**Computed bulk modulus and maximum zone-centre phonon frequency without LO shift: crystals that contain tantalum**

Below are bulk modulus and maximum zone-centre phonon frequency without LO shift of 10 crystals that contain tantalum, all computed with PET-OMat-S using UPET 0.3.1.

| crystal | bulk modulus (GPa) | max. phonon at Γ, no LO shift (cm⁻¹) |
|---|---|---|
| Ta2NbC3 (P-3m1) | 304.3 | 622.71 |
| TaMoN (P3m1) | 247.0 | 476.14 |
| Ta5W3 (Cmm2) | 218.0 | 186.01 |
| TaSiC2 (Pm) | 195.4 | 780.12 |
| Ta2NbP3 (P-3m1) | 175.8 | 358.60 |
| TiTaAlRu (Pmmm) | 169.2 | 358.97 |
| Sr2ZrTaO6 (P4/mmm) | 164.1 | 706.85 |
| Ba2TaRuO6 (P4/mmm) | 158.0 | 689.15 |
| TiTaAl3Ni3 (R3m) | 144.8 | 325.71 |
| Zr3Ta3Sn4 (Amm2) | 126.9 | 234.88 |

Across these crystals, the bulk modulus says little about the maximum zone-centre phonon frequency without LO shift.